# Screening results: density of states near the Fermi level and net spin moment per atom for sheets that contain vanadium

Here are 9 sheets that contain vanadium with their density of states near the Fermi level and net spin moment per atom. Every value was computed with r2SCAN, and the runs were done in VASP. Before these calculations, all structures had been relaxed with PBE+D3(BJ).

```
crystal            form  DOS within 0.2 eV of the Fermi level (states/eV per atom)  net moment per atom (μB)
VSe2           4 layers                                                       0.43                      0.34
VS2            4 layers                                                       0.13                      0.32
HfVTe4     single layer                                                       0.39                      0.27
ZrVTe2Se2      2 layers                                                       0.34                      0.25
TaVSnS6    single layer                                                       0.43                      0.22
ZrHfVTe6   single layer                                                       0.34                      0.20
VSnSeS3        2 layers                                                       0.43                      0.16
VMoTeS3    single layer                                                       0.35                      0.16
VMo2Se2S4      2 layers                                                       0.22                      0.08
```

The net spin moment per atom spans from 0.08 μB for VMo2Se2S4 up to 0.34 μB for VSe2. Sorting by density of states near the Fermi level leaves the net spin moment per atom without a clear pattern. Of all the crystals, 5 contain sulfur. Their mean net spin moment per atom is 0.19 μB, against 0.27 μB for the remaining ones.